Crystals of space group I4/mmm: density, density of states near the Fermi level and mean nearest-neighbour distance

The following table covers 10 crystals of space group I4/mmm. The density, density of states near the Fermi level and mean nearest-neighbour distance given there were calculated in the unnamed plane-wave code with r2SCAN. The mean atomic mass in the table is not a result of the calculations. It follows directly from the formula.

| crystal | mean atomic mass (u) | density (g/cm³) | DOS within 0.2 eV of the Fermi level (states/eV per atom) | mean nearest-neighbour distance (Å) |
|---|---|---|---|---|
| AlCu2 | 51 | 6.934 | 0.2 | 2.521 |
| Fe2CoPt5 | 143 | 16.719 | 0.5 | 2.714 |
| Ta8W | 181 | 16.933 | 1.1 | 2.819 |
| CuAg2 | 93 | 10.061 | 0.3 | 2.700 |
| Zn3Ru | 74 | 9.180 | 0.4 | 2.612 |
| V3Ni2 | 54 | 7.526 | 0.9 | 2.501 |
| Cr2Al | 44 | 5.869 | 0.8 | 2.443 |
| CsN2 | 54 | 3.447 | 0.6 | 1.794 |
| Li2PdH2 | 24 | 4.147 | 0.1 | 1.789 |
| Pt2Rh | 164 | 18.477 | 1.8 | 2.729 |

The mean nearest-neighbour distance ranges from 1.789 Å for Li2PdH2 to 2.819 Å for Ta8W. There is a general tendency for the mean nearest-neighbour distance to be larger where the density is higher. This does not hold for V3Ni2 and AlCu2. The density of V3Ni2 is higher, at 7.526 g/cm³ against 6.934 g/cm³, but its mean nearest-neighbour distance is smaller, at 2.501 Å against 2.521 Å.